This table collects the calculated density of states near the Fermi level and distance to the site's neighbours of 9 point defects in crystals that contain copper. VASP 6.6.1 serves for all calculations, which use PBE.

```json
[
  {"crystal": "MnCu2SnS4", "crystal structure": "I-42m", "defect": "12.5% Mg", "DOS within 0.4 eV of the Fermi level (states/eV per atom)": 0.18, "mean distance to neighbours (Å)": 2.46},
  {"crystal": "Cu3Pt", "crystal structure": "Cu3Au type", "defect": "12.5% Pb", "DOS within 0.4 eV of the Fermi level (states/eV per atom)": 0.31, "mean distance to neighbours (Å)": 2.73},
  {"crystal": "Cu3Au", "crystal structure": "Cu3Au type", "defect": "Hg-doped, cell of 32 atoms", "DOS within 0.4 eV of the Fermi level (states/eV per atom)": 0.31, "mean distance to neighbours (Å)": 2.71},
  {"crystal": "Al5CuWMo", "crystal structure": "P4/mmm", "defect": "Co-doped, cell of 32 atoms", "DOS within 0.4 eV of the Fermi level (states/eV per atom)": 0.29, "mean distance to neighbours (Å)": 2.70},
  {"crystal": "Cr2CuS4", "crystal structure": "spinel", "defect": "Zn-doped, cell of 28 atoms", "DOS within 0.4 eV of the Fermi level (states/eV per atom)": 0.35, "mean distance to neighbours (Å)": 2.33},
  {"crystal": "Hf2Cu", "crystal structure": "I4/mmm", "defect": "Zr-doped, cell of 27 atoms", "DOS within 0.4 eV of the Fermi level (states/eV per atom)": 0.60, "mean distance to neighbours (Å)": 3.05},
  {"crystal": "Zr3Cu4Si2", "crystal structure": "P-62m", "defect": "16.7% As", "DOS within 0.4 eV of the Fermi level (states/eV per atom)": 0.42, "mean distance to neighbours (Å)": 2.53},
  {"crystal": "ScCuSi", "crystal structure": "P-62m", "defect": "As-doped, cell of 27 atoms", "DOS within 0.4 eV of the Fermi level (states/eV per atom)": 0.25, "mean distance to neighbours (Å)": 2.66},
  {"crystal": "SrCu2O3", "crystal structure": "Pmmn", "defect": "8.33% N", "DOS within 0.4 eV of the Fermi level (states/eV per atom)": 0.35, "mean distance to neighbours (Å)": 1.84}
]
```

The density of states near the Fermi level and the distance to the site's neighbours show no clear relation in this table. With 3.05 Å, Zr-doped Hf2Cu reaches the largest distance to the site's neighbours of the set. SrCu2O3 with 8.33% N marks the other end with 1.84 Å.